**Calculated change in volume per atom, substitution energy and distance to the site's neighbours of point defects in crystals that contain nitrogen**

Below are the change in volume per atom, substitution energy and distance to the site's neighbours of 9 point defects in crystals that contain nitrogen. They were calculated, not measured. The method was PBE, and the program was VASP.

```
crystal,crystal structure,defect,change in volume (%),substitution energy (eV),mean distance to neighbours (Å)
Si3Ge3N8,R3,"B-doped, cell of 28 atoms",-2.41,2.717,1.63
Sc4InN5,I4/m,"Mn-doped, cell of 30 atoms",-1.78,4.205,2.17
Zr2HfN3,P-3m1,"Ti-doped, cell of 24 atoms",-1.24,0.311,2.24
GaIn3N4,P3m1,"Al-doped, cell of 32 atoms",-0.56,-1.587,2.00
GaAlN2,Pmc2_1,"Zn-doped, cell of 32 atoms",1.07,4.464,2.03
HfTi3N4,R-3m,"Sn-doped, cell of 32 atoms",2.33,6.868,2.19
YAl2N3,P-3m1,"Zr-doped, cell of 24 atoms",3.09,-1.147,2.21
Ga3AlN4,P3m1,"As-doped, cell of 32 atoms",5.17,3.478,2.25
V3Sb3N8,R3,"Ge-doped, cell of 28 atoms",9.06,1.753,2.38
```

The change in volume per atom and the distance to the site's neighbours tend to rise together. This holds for most, though not necessarily all, entries. Compare Al-doped GaIn3N4 with Mn-doped Sc4InN5. Al-doped GaIn3N4 has the larger change in volume per atom of the two, -0.56 % against -1.78 %. Its distance to the site's neighbours is still smaller, 2.00 Å against 2.17 Å. This pair is an exception. Sorted by change in volume per atom, the table starts with B-doped Si3Ge3N8 at -2.41 %. It ends with Ge-doped V3Sb3N8 at 9.06 %.

The energies are for neutral defects. The pure elements serve as the source and sink of exchanged atoms.